For this screening we calculated the effective electron mass and minimum direct gap of 8 crystals of three elements using rSCAN as implemented in Quantum ESPRESSO 7.5, and the results are collected in the table. All calculations start from structures relaxed earlier with PBEsol. Unlike the other columns, the mean atomic mass is taken straight from the formula.

```
crystal         structure  electron mass (mₑ)  mean atomic mass (u)  minimum direct gap (eV)
Zn4CdS5             I-4m2               0.188                    53                      2.3
CsRbI2             P4/mmm               0.329                   118                      4.2
CaLiP               P-62m               0.381                    26                      1.7
CsRbCl2            P4/mmm               0.392                    72                      5.7
KZnF3    cubic perovskite               0.460                    32                      6.5
NaLiS2               P3m1               0.537                    24                      1.5
Ca2PH                P3m1               1.136                    28                      1.9
Sr2PH                P3m1               1.387                    52                      1.8
```

The largest minimum direct gap belongs to KZnF3 and the smallest minimum direct gap to NaLiS2, with 6.5 eV and 1.5 eV respectively. As a rule, though not without exceptions, a crystal with a larger minimum direct gap in this table also has a higher mean atomic mass. Compare KZnF3 with Zn4CdS5: the minimum direct gap is larger for KZnF3 (6.5 eV against 2.3 eV), while the mean atomic mass is lower (32 u against 53 u).